# The band gaps of crystals that contain sodium

The following table gives calculated values for 10 crystals that contain sodium: the band gaps, obtained with AM05 in Quantum ESPRESSO. The crystal structures were relaxed beforehand with r2SCAN. Note on the mass column: these values follow from the formulas and are not calculated results.

| crystal | band gap (eV) | mean atomic mass (u) |
|---|---|---|
| Na3ScF6 (Fm-3m) | 5.87 | 23 |
| Na3YF6 (Fm-3m) | 5.44 | 27 |
| Na2TaNbO6 (Fm-3m) | 1.93 | 42 |
| Na3BN2 (P2_1/c) | 1.83 | 18 |
| Na2BiSbO6 (R3) | 1.74 | 47 |
| NaAgO (I4/mmm) | 1.28 | 49 |
| NaHfTiBiO6 (F-43m) | 1.25 | 55 |
| NaCu4Se3S (P3m1) | 0.00 | 61 |
| NaCu4Se2S2 (P3m1) | 0.00 | 55 |
| NaCu4SeS3 (P3m1) | 0.00 | 50 |

- As a tendency, a larger band gap goes with a lower mean atomic mass. A few crystals may depart from it.
- Compare Na3YF6 with Na3BN2: the band gap is larger for Na3YF6 (5.44 eV) than for Na3BN2 (1.83 eV), while the mean atomic mass of Na3YF6 (27 u) is higher than that of Na3BN2 (18 u). This is an exception to the tendency.
- Among the crystals, 3 contain sulfur. Their mean band gap is 0.00 eV, while the other crystals have a mean of 2.76 eV.